The table lists maximum shift of a host atom, defect formation energy, maximum gap near the Fermi level and outward shift of the neighbours for 11 point defects in crystals that contain germanium, calculated with PBEsol in VASP.

```
crystal	crystal structure	defect	max. shift of a host atom (Å)	defect formation energy (eV)	max. gap near the Fermi level (eV)	mean outward shift of neighbours (Å)
SiGe3O8	C2	O vacancy (site 4 of 4), cell of 23 atoms	0.53	3.991	3.913	-0.3
Si2GeSn3N8	Pm	Si-on-Sn antisite (site 1 of 3), cell of 28 atoms	0.32	-3.161	1.430	-0.2
ZrTi2GeO8	Cm	O vacancy (site 3 of 8), cell of 35 atoms	0.19	4.956	1.643	-0.1
SiGeO4	P-42_1m	Si-on-Ge antisite, cell of 24 atoms	0.08	-2.978	3.080	-0.1
HfGeSn2O8	Immm	O vacancy (next to 1 Ge and 2 Sn), cell of 23 atoms	0.19	3.991	0.752	0.0
Si5GeC6	P3m1	C vacancy (site 4 of 6), cell of 47 atoms	0.12	3.952	0.293	0.0
Si13Ge	Cm	Ge-on-Si antisite (site 1 of 13), cell of 42 atoms	0.04	0.001	0.472	0.0
TiGeO4	I4_1/a	Ti-on-Ge antisite, cell of 24 atoms	0.12	-4.056	2.632	0.1
Ge2Sb2Se5	–	Sb-on-Ge antisite, sheet, cell of 36 atoms	0.13	0.511	0.458	0.1
Si2GeSnO8	Pm	Ge-on-Si antisite (site 2 of 2), cell of 48 atoms	0.09	2.848	2.268	0.1
Ga4GeO8	C2/m	Ga vacancy (6-fold site), cell of 25 atoms	0.30	10.001	2.217	0.2
```

The largest maximum gap near the Fermi level in the table belongs to the O vacancy in SiGe3O8 (3.913 eV), the smallest to the C vacancy in Si5GeC6 (0.293 eV). No clear relation between outward shift of the neighbours and maximum gap near the Fermi level is seen in this table. Conditions: neutral defects, energies relative to the pure elements as the source and sink of atoms.